Each row is one of 18 crystals that contain nickel. The columns give shear modulus, Poisson's ratio, elastic constant C33 and elastic constant C11. Every value was calculated with PBEsol, using the unnamed plane-wave code.

| crystal | shear modulus (GPa) | Poisson's ratio | C33 (GPa) | C11 (GPa) |
|---|---|---|---|---|
| La2Ni2Sn (P4/mbm) | 31.22 | 0.326 | 108.5 | 107.50 |
| ZnIn2Ni (P-3m1) | 24.10 | 0.359 | 152.6 | 107.48 |
| NbAl3Ni2 (P4/mmm) | 84.46 | 0.283 | 211.0 | 270.29 |
| Al3NiPtIr (P4mm) | 75.13 | 0.337 | 230.6 | 287.50 |
| ZrNiGe2 (P4/nmm) | 78.53 | 0.255 | 191.7 | 223.82 |
| HfNiSi4 (R-3m) | 72.33 | 0.284 | 293.6 | 220.00 |
| NbAl5Ni2 (I4/mmm) | 92.19 | 0.238 | 237.6 | 265.61 |
| NiAgSn (I4/mmm) | 39.51 | 0.357 | 185.2 | 152.44 |
| ZrAlNi2 (P6_3/mmc) | 67.49 | 0.318 | 253.1 | 260.50 |
| TiNiSi (P-62m) | 105.82 | 0.263 | 298.6 | 306.18 |
| FeCoNi (P3m1) | 64.75 | 0.357 | 395.3 | 322.08 |
| HfNiGe (P6_3mc) | 93.20 | 0.258 | 245.2 | 293.15 |
| Al2Ni3Cu3 (P-4m2) | 79.59 | 0.306 | 225.3 | 248.06 |
| Mn2ZnNi (P4/mmm) | 63.15 | 0.312 | 186.6 | 284.43 |
| Ta2Ni3 (P4/nmm) | 87.29 | 0.334 | 389.4 | 298.36 |
| NiO (R-3m) | 76.18 | 0.347 | 287.1 | 323.10 |
| Mg2Ni3B (R-3m) | 83.39 | 0.269 | 286.3 | 286.11 |
| InNiSn (I4/mmm) | 41.26 | 0.296 | 193.9 | 140.75 |

At the top of the Poisson's ratio range is ZnIn2Ni, with 0.359. At the bottom is NbAl5Ni2, with 0.238. The trend is negative. A higher Poisson's ratio usually comes with a lower shear modulus. The trend fails for Ta2Ni3 and HfNiSi4. By Poisson's ratio, Ta2Ni3 is ahead: 0.334 against 0.284. By shear modulus, the result is higher for Ta2Ni3: 87.29 GPa against 72.33 GPa. ZnIn2Ni and FeCoNi have nearly the same Poisson's ratio: 0.359 and 0.357. Their shear moduli differ clearly: 24.10 GPa and 64.75 GPa.